Band gap, elastic constant C44 and bulk modulus across crystals that contain lutetium

For 7 crystals that contain lutetium the table gives band gap, elastic constant C44 and bulk modulus, each value calculated at the PBEsol level with CP2K.

| crystal | structure | band gap (eV) | C44 (GPa) | bulk modulus (GPa) |
|---|---|---|---|---|
| LuTlSe2 | R-3m | 0.8 | 31 | 46.0 |
| LuAl2 | cubic Laves | 0.0 | 62 | 87.7 |
| Lu2AgGe2 | P4/mbm | 0.0 | 74 | 90.8 |
| LuNiSb | half-Heusler | 0.2 | 61 | 105.7 |
| LaLuO3 | P3m1 | 4.0 | 72 | 132.2 |
| LuYO3 | P3m1 | 4.2 | 89 | 159.7 |
| Lu2O3 | P-3m1 | 3.8 | 91 | 164.1 |

Of the crystals here, 3 contain oxygen. Their mean band gap is 4.0 eV, against 0.2 eV for the others. There is a tendency here: where the band gap is larger, the bulk modulus is usually higher too. An exception is LuTlSe2: its band gap is larger than that of Lu2AgGe2 (0.8 eV against 0.0 eV), yet its bulk modulus is lower (46.0 GPa against 90.8 GPa).